### Films that contain silicon: minimum direct gap and surface energy

Consider 11 films that contain silicon. For each of them, minimum direct gap and surface energy were calculated with LDA, using Quantum ESPRESSO 7.5, and the results are collected in the table.

| crystal | crystal structure | film | minimum direct gap (eV) | surface energy (J/m²) |
|---|---|---|---|---|
| SiO2(110) | rutile | 14.7 Å | 3.97 | 1.639 |
| LiSi2N3(110) | Cmc2_1 | 4.6 Å | 3.47 | 1.975 |
| Si2Ge5C(11-20) | P3m1 | 9.4 Å | 0.28 | 0.956 |
| TiSiO4(010) | Cmmm | 6.2 Å | 1.41 | 1.073 |
| MgSiO3(001) | Pnma | 4.8 Å | 3.58 | 1.564 |
| HfSiO4(010) | Cmmm | 12.9 Å | 1.60 | 1.527 |
| SiSe2O6(010) | P2_1/c | 6.5 Å | 2.50 | 1.184 |
| In2Si2O7(110) | C2/m | 5.1 Å | 2.34 | 1.159 |
| SiGeO4(100) | P-42_1m | 8.5 Å | 3.10 | 1.460 |
| Si2Ge2SnC(100) | Imm2 | 3.8 Å | 1.16 | 1.002 |
| Si3N4(0001) | P6_3/m | 7.2 Å | 1.91 | 3.141 |

Surface energy and minimum direct gap tend to move together here, a higher surface energy mostly coming with a larger minimum direct gap. Si3N4(0001) runs against this trend. Its surface energy is higher than that of MgSiO3(001) (3.141 J/m² against 1.564 J/m²), yet its minimum direct gap is smaller (1.91 eV against 3.58 eV). The surface energy ranges from 0.956 J/m² for Si2Ge5C(11-20) up to 3.141 J/m² for Si3N4(0001).